# Table of lattice parameter b, band gap and lattice parameter a for crystals of space group P2_12_12_1

In this exercise we work with 6 crystals of space group P2_12_12_1, whose lattice parameter b, band gap and lattice parameter a were computed at the PBE level in Quantum ESPRESSO.

```
crystal   b (Å)  band gap (eV)  a (Å)
TeO2     5.1287           2.89  4.476
AlH3O3   5.1653           5.68  5.127
PdPBr    6.7279           0.15  5.774
AlH3S3   6.5816           2.71  6.565
AlH3Se3  6.9819           1.64  6.979
SiO2     7.1884           5.53  7.098
```

Next, set lattice parameter a against lattice parameter b. On the whole, the crystals with a larger lattice parameter a are those with a larger lattice parameter b. Compare AlH3S3 with PdPBr. With 6.565 Å against 5.774 Å, AlH3S3 has the larger lattice parameter a, and still its lattice parameter b is smaller: 6.5816 Å against 6.7279 Å. If only the 3 crystals that contain oxygen are taken, the mean lattice parameter b is 5.8275 Å. Without them it is 6.7638 Å.